Listed here are 16 point defects in crystals that contain titanium together with their maximum shift of a host atom and defect formation energy, each obtained from a SevenNet-l3i5 calculation in SevenNet.

```
crystal    crystal structure                                      defect  max. shift of a host atom (Å)  defect formation energy (eV)
Ti2N                P4_2/mnm            H interstitial, cell of 25 atoms                            0.0                        -0.075
Hf2TiCN2              I4/mmm           C-on-N antisite, cell of 30 atoms                            0.1                         1.646
Ti2CdPb               I4/mmm         Ti-on-Cd antisite, cell of 32 atoms                            0.1                         0.062
TiAl2                   Cmmm            C interstitial, cell of 37 atoms                            0.1                        -0.069
TiH2                fluorite            C interstitial, cell of 49 atoms                            0.1                         1.458
TiTaSi4                 F222                Ti vacancy, cell of 47 atoms                            0.1                         3.340
HfTi3O8                 Cmmm  Ti vacancy (site 2 of 2), cell of 23 atoms                            0.2                        14.555
TiPt7Si8                  Pm  Si vacancy (site 2 of 8), cell of 31 atoms                            0.2                         0.800
Sr3Ti2O7              I4/mmm                Ti vacancy, cell of 23 atoms                            0.2                        14.675
TiSi3O8                 Cmmm   O vacancy (site 3 of 3), cell of 23 atoms                            0.3                         5.301
HfTiC2                  R-3m            O interstitial, cell of 29 atoms                            0.3                         1.214
HfTiB2                P2_1/m            B interstitial, cell of 33 atoms                            0.4                         0.604
ZrTiSi4                 P2/c            O interstitial, cell of 37 atoms                            0.4                        -0.740
TiSiC2                  P3m1           Ti interstitial, cell of 37 atoms                            0.6                        -1.378
ZrHfTi2O8               Pmm2           Zr interstitial, cell of 25 atoms                            0.9                         2.085
Ti3PtSi4                  Pm            B interstitial, cell of 33 atoms                            1.3                         1.187
```

Within this table there is no discernible connection between the maximum shift of a host atom and the defect formation energy. No crystal here exceeds the Ti vacancy in Sr3Ti2O7 in defect formation energy, and none falls below the Ti interstitial in TiSiC2, whose value of -1.378 eV compares with 14.675 eV for the Ti vacancy in Sr3Ti2O7. Separating out the 4 crystals that contain oxygen gives a mean defect formation energy of 9.154 eV for that group and 0.671 eV for the remainder. The defects are neutral, and their energies refer to atoms exchanged with the pure elements.